### Computed defect formation energy, maximum shift of a host atom and outward shift of the neighbours across point defects in crystals that contain selenium

Runs with PBE in VASP give the defect formation energy, maximum shift of a host atom and outward shift of the neighbours of 7 point defects in crystals that contain selenium shown below.

| crystal | crystal structure | defect | defect formation energy (eV) | max. shift of a host atom (Å) | mean outward shift of neighbours (Å) |
|---|---|---|---|---|---|
| Mg3Cd3Te2SeS3 | P31m | Te-on-S antisite, cell of 36 atoms | 0.6 | 0.314 | 0.23 |
| Cd3TeSeS | P3m1 | Te-on-Se antisite (site 2 of 2), cell of 36 atoms | 0.4 | 0.149 | 0.13 |
| SnPb3TeSe2S | Pmmm | Te-on-S antisite, cell of 32 atoms | 0.6 | 0.130 | 0.13 |
| BiSbSe3 | – | Bi vacancy, sheet, cell of 19 atoms | 2.9 | 0.269 | 0.05 |
| MgZnSe2 | R-3m | Mg-on-Zn antisite, cell of 28 atoms | -1.7 | 0.038 | 0.04 |
| Mg2Cd4Se3S3 | P-3m1 | Se vacancy (site 2 of 2), cell of 35 atoms | 1.7 | 0.035 | 0.03 |
| Zn5Se2S3 | Cm | S-on-Se antisite (site 2 of 2), cell of 30 atoms | -0.2 | 0.091 | -0.09 |

- Sorting by maximum shift of a host atom roughly sorts by outward shift of the neighbours too: the larger the maximum shift of a host atom, the larger the outward shift of the neighbours, on the whole.
- Compare the Bi vacancy in BiSbSe3 with the Te-on-S antisite in SnPb3TeSe2S: the maximum shift of a host atom of the Bi vacancy in BiSbSe3 is larger at 0.269 Å (against 0.130 Å), but its outward shift of the neighbours of 0.05 Å is smaller than the 0.13 Å of the Te-on-S antisite in SnPb3TeSe2S.
- The outward shift of the neighbours is largest for the Te-on-S antisite in Mg3Cd3Te2SeS3, at 0.23 Å, and smallest for the S-on-Se antisite in Zn5Se2S3, at -0.09 Å.

Each defect is neutral. Atoms removed or added are exchanged with the pure elements.